**The density of states near the Fermi level and Fermi velocity of crystals of three elements**

We calculate the density of states near the Fermi level and Fermi velocity of 18 crystals of three elements with LDA, using CP2K 2026.2, and collect the values in the table below. For the structures, we rely on a prior relaxation with PBE. The mean atomic mass in the table is not a result of the calculations but follows from the formula.

```
crystal,structure,DOS within 0.2 eV of the Fermi level (states/eV per atom),mean atomic mass (u),mean Fermi velocity (×10⁵ m/s)
AlCoNi,half-Heusler,1.557,48.20,1.75
TiMoC,P3m1,0.648,51.94,2.01
La2CdSi,Amm2,1.075,104.58,2.15
Fe2CoNi,P4/mmm,1.188,57.33,2.50
VMnBi2,P-3m1,0.969,130.96,2.60
ZnFeCo2,P4/mmm,0.853,59.77,2.68
Cr2SiP,P-6m2,0.547,40.76,2.72
CoAgB2,Amm2,0.445,47.11,2.79
Fe2CoNi,P2/m,0.982,57.33,2.80
FeCo2Ni,Cmmm,0.929,58.10,2.98
Ni2PI,Cm,0.670,68.81,3.61
Ca2AgSi,Amm2,0.610,54.03,3.73
CoAgAs2,P-3m1,0.698,79.16,3.85
Mn2CdHg,Heusler,0.548,105.72,4.52
NiSnAs2,R3m,0.630,81.81,5.10
Ga2CoAg,Amm2,0.492,76.56,5.36
GaInP2,R-3m,0.557,61.62,7.05
TlCdAg2,Pmm2,0.304,133.13,10.04
```

Where the Fermi velocity is higher, the density of states near the Fermi level is mostly lower. The tendency does not hold for Fe2CoNi (P2/m) and TiMoC. With 2.80 ×10⁵ m/s against 2.01 ×10⁵ m/s, Fe2CoNi (P2/m) has the higher Fermi velocity, yet its density of states near the Fermi level is higher: 0.982 states/eV per atom against 0.648 states/eV per atom. Splitting the table, we find a mean Fermi velocity of 5.57 ×10⁵ m/s for the 3 crystals that contain cadmium and of 3.44 ×10⁵ m/s for the rest.